### Crystals of space group P6_3/mmc: minimum direct gap and mean nearest-neighbour distance

Below are minimum direct gap and mean nearest-neighbour distance for 13 crystals of space group P6_3/mmc. All values come from HSE06 calculations run in the unnamed code.

| crystal | minimum direct gap (eV) | mean nearest-neighbour distance (Å) |
|---|---|---|
| Mg3N2 | 2.53 | 2.0635 |
| CaCuAs | 1.19 | 2.6579 |
| Si | 1.68 | 2.3506 |
| BaO | 3.51 | 2.6108 |
| ScInS2 | 2.20 | 2.7314 |
| AlAgO2 | 4.18 | 1.9658 |
| MgCN2 | 5.44 | 1.4650 |
| BaAgP | 1.10 | 2.8777 |
| MgWN2 | 2.44 | 2.1207 |
| YCuO2 | 4.07 | 1.9343 |
| LiNbO2 | 2.45 | 2.1140 |
| ZnWN2 | 2.37 | 2.1274 |
| AlCuO2 | 3.95 | 1.8729 |

No crystal in the table exceeds the mean nearest-neighbour distance of BaAgP, 2.8777 Å, and none falls below that of MgCN2, 1.4650 Å. For most crystals, the larger the minimum direct gap, the smaller the mean nearest-neighbour distance. The trend does not always hold. BaO has a larger minimum direct gap than MgWN2 (3.51 eV against 2.44 eV), yet its mean nearest-neighbour distance is larger: 2.6108 Å compared with 2.1207 Å.